## Computed values of minimum direct gap, mean nearest-neighbour distance and surface energy for films with (11-20) faces

Listed below are the minimum direct gap, mean nearest-neighbour distance and surface energy of 6 films with (11-20) faces. None of the values is taken from experiment: each was calculated with PBEsol, with the unnamed plane-wave code used for the runs.

```
crystal           crystal structure    film  minimum direct gap (eV)  mean nearest-neighbour distance (Å)  surface energy (J/m²)
Ba2Ag2BiP(11-20)              P-6m2   9.4 Å                     0.54                               2.8062                  0.652
Zn2BeSe2S(11-20)               P3m1   9.5 Å                     2.35                               2.2449                  0.303
La3YO6(11-20)                  P3m1   3.8 Å                     2.88                               2.1936                  0.956
CdSnO3(11-20)                   R-3  11.0 Å                     1.12                               2.0693                  1.207
InF3(11-20)                    R-3c  10.8 Å                     2.98                               2.0384                  0.703
KBrO3(11-20)                    R3m  17.8 Å                     3.81                               1.8913                  0.161
```

Crystals with a larger mean nearest-neighbour distance are generally found to have a smaller minimum direct gap, although the trend is not followed in every case. If Zn2BeSe2S(11-20) is compared with CdSnO3(11-20), the tendency is seen to be reversed. The mean nearest-neighbour distance of Zn2BeSe2S(11-20) (2.2449 Å) is larger than that of CdSnO3(11-20) (2.0693 Å), whereas its minimum direct gap (2.35 eV) is larger than that of CdSnO3(11-20) (1.12 eV).